This table holds 10 films with (11-20) faces. The work function and density of states near the Fermi level shown for each were calculated with PBEsol in VASP 6.6.1. Before these calculations, I relaxed the crystal structures with a different method, PBE.

```
crystal,crystal structure,film,work function (eV),DOS within 0.2 eV of the Fermi level (states/eV per atom)
Ba2Ca3Al5Si5(11-20),–,"10 Å, Ba at the surface",3.1,0.443
HfMoN2(11-20),P-6m2,5.5 Å,3.6,0.258
NbN(11-20),WC type,11.8 Å,4.1,0.428
MgB2(11-20),P6/mmm,4.6 Å,4.4,0.475
HfSi(11-20),NiAs type,9.3 Å,4.4,0.514
Ti(11-20),P6/mmm,11.4 Å,4.4,1.506
AuPdSn2(11-20),–,"8 Å, Sn at the surface",4.5,0.645
Rh(11-20),hcp,6.8 Å,4.7,2.004
TaWMo(11-20),P3m1,9.1 Å,4.7,0.732
Ni2SeS(11-20),P-6m2,7.1 Å,4.9,1.055
```

The density of states near the Fermi level ranges from 0.258 states/eV per atom for HfMoN2(11-20) up to 2.004 states/eV per atom for Rh(11-20). As a rule, where the density of states near the Fermi level is higher, the work function is larger too. Not every pair fits. The work function of Ti(11-20) is smaller than that of AuPdSn2(11-20) (4.4 eV against 4.5 eV), although the density of states near the Fermi level of Ti(11-20) is higher (1.506 states/eV per atom against 0.645 states/eV per atom).